# Calculated Young's modulus and elastic constant C11 of crystals that contain oxygen

This table brings together the Young's modulus and elastic constant C11 of 12 crystals that contain oxygen. The numbers come from calculations with MACE-MPA-0 in MACE 0.3.16. The mean atomic mass listed for each crystal is fixed by its formula and is not an outcome of the calculations.

```
crystal                    Young's modulus (GPa)  C11 (GPa)  mean atomic mass (u)
LiAgO (R3m)                                   51      86.60                 43.60
Mg4Bi2O (I4/mmm)                              67      76.79                 75.88
Li16Nb2P8O (R-3)                              74      88.62                 20.76
ScAgO3 (cubic perovskite)                     81     244.81                 40.16
SrCu3O4 (P4/mmm)                              88     277.82                 42.78
ScInAg2O4 (P-3m1)                             93     164.11                 54.94
BaSrRuO4 (I4mm)                              107     145.21                 55.72
Mg3Zn4O7 (R3m)                               120     203.11                 31.89
AlFeBi2O6 (R3)                               126     220.60                 59.68
SrMgPt6O8 (Pm-3)                             153     257.25                 88.15
NbCuO3 (R-3c)                                160     304.26                 40.89
MgHfO3 (R3c)                                 227     284.13                 50.16
```

The elastic constant C11 and the Young's modulus follow each other fairly well. A higher elastic constant C11 usually means a higher Young's modulus. Compare ScAgO3 with BaSrRuO4: the elastic constant C11 is higher for ScAgO3 (244.81 GPa against 145.21 GPa), while the Young's modulus is lower (81 GPa against 107 GPa). At the top of the range, the elastic constant C11 of NbCuO3 is highest, at 304.26 GPa. At the bottom sits Mg4Bi2O, with 76.79 GPa.